### Comparing change in volume per atom and maximum gap near the Fermi level in point defects in crystals that contain tungsten

Here we look at 9 point defects in crystals that contain tungsten. For each one, the table gives the change in volume per atom and maximum gap near the Fermi level, calculated with rev-vdW-DF2 using VASP 6.6.1.

```
crystal     crystal structure                      defect  change in volume (%)  max. gap near the Fermi level (eV)
WS2                  P6_3/mmc                    12.5% Al                  0.86                               0.571
WMoSe3S                  P3m1   P-doped, cell of 24 atoms                 -0.68                               0.367
WMoTe3S                  P3m1  Se-doped, cell of 24 atoms                 -0.97                               0.441
WSe2                 P6_3/mmc  As-doped, cell of 24 atoms                 -0.77                               0.721
WMo2Te6                  P3m1  Re-doped, cell of 36 atoms                 -0.10                               0.472
WMoTeSe3                 P3m1  Nb-doped, cell of 36 atoms                  0.22                               0.382
W4TeSe7                  P3m1  Sb-doped, cell of 36 atoms                  0.48                               0.428
W3MoTe2Se6               Pmm2   I-doped, cell of 24 atoms                 -0.48                               0.624
WMoTe3Se                 P3m1   S-doped, cell of 24 atoms                 -0.71                               0.505
```

Among these crystals, the maximum gap near the Fermi level is largest for As-doped WSe2, where it reaches 0.721 eV. It is smallest for P-doped WMoSe3S, at 0.367 eV. Sorting the crystals by maximum gap near the Fermi level does not bring any order into the change in volume per atom. In this table, the two properties are not clearly related. If we pick out the 6 crystals that contain molybdenum, their mean maximum gap near the Fermi level comes to 0.465 eV. The others have a mean maximum gap near the Fermi level of 0.573 eV.